The table below lists the calculated Young's modulus and Debye temperature of 10 crystals of three elements. All values were obtained with PET-OMat-S in UPET.

| crystal | structure | Young's modulus (GPa) | elastic Debye temperature (K) |
|---|---|---|---|
| Ti2Mo2C3 | R3m | 240.41 | 546 |
| MgMnS2 | C2/m | 93.24 | 418 |
| Si4GeSn | Imm2 | 110.73 | 407 |
| NbCoSi2 | P4/mmm | 135.54 | 391 |
| Ga5As2P3 | Cm | 108.96 | 370 |
| YCdGe | P6_3/mmc | 75.10 | 243 |
| Ga3InSb4 | P-43m | 62.14 | 226 |
| NaSbTe2 | R-3m | 39.12 | 180 |
| CdAg2Au | P3m1 | 59.55 | 172 |
| Mg2HgTe3 | Imm2 | 30.36 | 154 |

As a rule, though not without exceptions, a higher Young's modulus goes along with a higher Debye temperature in this set. The trend does not hold for NbCoSi2 and MgMnS2. Although the Young's modulus of NbCoSi2, 135.54 GPa, is higher than that of MgMnS2, 93.24 GPa, its Debye temperature is lower, at 391 K against 418 K. The highest Debye temperature in the table belongs to Ti2Mo2C3 (546 K), and the lowest belongs to Mg2HgTe3 (154 K).